Maximum gap near the Fermi level and substitution energy for point defects in crystals that contain phosphorus

The following values are calculated, not measured: maximum gap near the Fermi level and substitution energy for 16 point defects in crystals that contain phosphorus, obtained with PBE in Quantum ESPRESSO 7.5.

```
crystal      crystal structure                                                               defect  max. gap near the Fermi level (eV)  substitution energy (eV)
Al5GaP3N3                   Cm                                           Sc-doped, cell of 36 atoms                                 0.3                    −1.101
Al2PN                     P3m1                                           Ga-doped, cell of 36 atoms                                 0.3                     1.173
Al2In3As3P2                R3m                                           Cd-doped, cell of 30 atoms                                 0.4                     0.714
AlInAsP                   P3m1                                            S-doped, cell of 36 atoms                                 0.4                     0.343
Ga3As2P                   P3m1                                           Zn-doped, cell of 24 atoms                                 0.5                     0.691
GaInP2                   P-4m2                                           Pb-doped, cell of 32 atoms                                 0.5                     1.611
Li2Zn2AsP                  R3m  C-doped, +1.2% biaxial strain in the (0001) plane, cell of 24 atoms                                 0.5                     3.698
Ga6AsP5                     R3                                           Pb-doped, cell of 24 atoms                                 0.5                     1.989
Ga2InAsP2                I-4m2                                            S-doped, cell of 30 atoms                                 0.5                     0.310
Ga3InP4                    R3m                                           Sb-doped, cell of 32 atoms                                 0.6                     0.894
B4P3N                    P-43m                                           Se-doped, cell of 32 atoms                                 0.7                     2.300
Al3InAs2P2                  Pm   S-doped, +2.4% biaxial strain in the (001) plane, cell of 32 atoms                                 0.9                     0.314
Al2Ga3P5                   R3m                                           Ge-doped, cell of 30 atoms                                 1.2                     2.171
AlP                zinc blende                                           Se-doped, cell of 32 atoms                                 1.4                     0.661
Al4GaAsP4                   Cm                                            S-doped, cell of 30 atoms                                 1.5                     0.433
Al5InP6                     Cm                                           Ga-doped, cell of 24 atoms                                 1.7                     0.457
```

The maximum gap near the Fermi level and the substitution energy vary largely independently of each other in these data. These are neutral defects. Their energies correspond to atoms being exchanged with the pure elements.